Computed estimated Vickers hardness, transverse speed of sound, elastic constant C33 and lattice parameter a for crystals of space group P3m1 that contain arsenic

The table lists the estimated Vickers hardness, transverse speed of sound, elastic constant C33 and lattice parameter a of 19 crystals of space group P3m1 that contain arsenic, all calculated with PET-OMat-S in UPET. Some of these crystals exist only on paper, and calculations like these do not tell whether all of them can be made.

```
crystal       estimated Vickers hardness (GPa)  transverse speed of sound (km/s)  C33 (GPa)  a (Å)
B3SbAsP                                   15.7                              4.61      297.7   3.46
AlBAs2                                     9.2                              3.82      238.4   3.71
Ga3InAsN3                                  7.9                              2.98      218.0   3.48
InB2AsP2                                   7.7                              3.34      210.9   3.50
Al4AsP3                                    6.7                              4.09      160.7   3.93
Ga3InAs2N2                                 3.4                              1.98      152.6   3.66
GaAlAs2                                    5.9                              3.02      137.6   4.05
GaB2Sb2As                                  5.2                              2.47      136.3   3.73
In3AsPN                                    4.1                              2.23      126.0   4.05
AlGa5As6                                   5.9                              2.85      125.9   4.07
Al2InAs3                                   5.0                              2.79      121.2   4.16
Al6Sb3As2P                                 4.9                              2.94      118.3   4.20
Al5GaSb3As3                                4.8                              2.80      113.1   4.24
GaIn5As3P3                                 4.4                              2.44      112.7   4.24
Ga2InAs3                                   4.7                              2.47      112.5   4.17
Al4Ga4Sb5As3                               4.6                              2.57      111.7   4.27
Ga6Sb3As2P                                 4.8                              2.50      108.3   4.21
AlInSbAs                                   3.9                              2.35      103.7   4.39
Ga2InSbAs2                                 3.8                              2.20       98.9   4.26
```

Where the lattice parameter a is larger, the elastic constant C33 is usually lower. An exception is AlBAs2 against InB2AsP2: AlBAs2 has the larger lattice parameter a of the two (3.71 Å against 3.50 Å), yet its elastic constant C33 of 238.4 GPa is higher than that of InB2AsP2 (210.9 GPa). Also at odds with the tendency are Al5GaSb3As3 and Ga2InAs3. With 4.24 Å against 4.17 Å, Al5GaSb3As3 has the larger lattice parameter a, while its elastic constant C33 is higher (113.1 GPa compared with 112.5 GPa for Ga2InAs3). Of all entries, AlInSbAs shows the largest lattice parameter a and B3SbAsP the smallest, with 4.39 Å and 3.46 Å respectively.